## On the minimum optical phonon frequency, density and maximum zone-centre phonon frequency without LO shift of crystals of three elements

Here I collect 9 crystals of three elements together with their minimum optical phonon frequency, density and maximum zone-centre phonon frequency without LO shift. All values come from my own r2SCAN calculations in GPAW.

| crystal | min. optical phonon at Γ (cm⁻¹) | density (g/cm³) | max. phonon at Γ, no LO shift (cm⁻¹) |
|---|---|---|---|
| LiMgCd (half-Heusler) | 133 | 3.547 | 361.51 |
| AlIn3As4 (P-43m) | 52 | 5.189 | 330.08 |
| GaCuSe2 (I-42d) | 65 | 5.509 | 249.87 |
| KCuH3 (I4/mcm) | -373 | 3.025 | 1584.75 |
| HfNiGe (half-Heusler) | 199 | 10.435 | 247.71 |
| HgZnTe2 (R3m) | 27 | 6.800 | 170.36 |
| CaPd2P2 (I4/mmm) | 71 | 6.230 | 452.01 |
| HgCdTe2 (P3m1) | 24 | 6.684 | 137.96 |
| Y3InC (Pm-3m) | 100 | 5.511 | 344.04 |

At one end of the range in density stands HfNiGe with 10.435 g/cm³, at the other KCuH3 with 3.025 g/cm³. If I compare two crystals from the table, the one with the higher density more often than not has the lower maximum zone-centre phonon frequency without LO shift.

I would point to CaPd2P2 and AlIn3As4 as a case that goes against this. Although CaPd2P2 has the higher density (6.230 g/cm³, compared with 5.189 g/cm³), its maximum zone-centre phonon frequency without LO shift (452.01 cm⁻¹) is higher than that of AlIn3As4 (330.08 cm⁻¹). HfNiGe and HgCdTe2 break the tendency too. I get a higher density for HfNiGe (10.435 g/cm³, compared with 6.684 g/cm³ for HgCdTe2), but the maximum zone-centre phonon frequency without LO shift of HfNiGe is higher, at 247.71 cm⁻¹ compared with 137.96 cm⁻¹.

If you see a negative value among these phonon frequencies, read it as imaginary. Such a mode shows that the crystal is not stable in this form.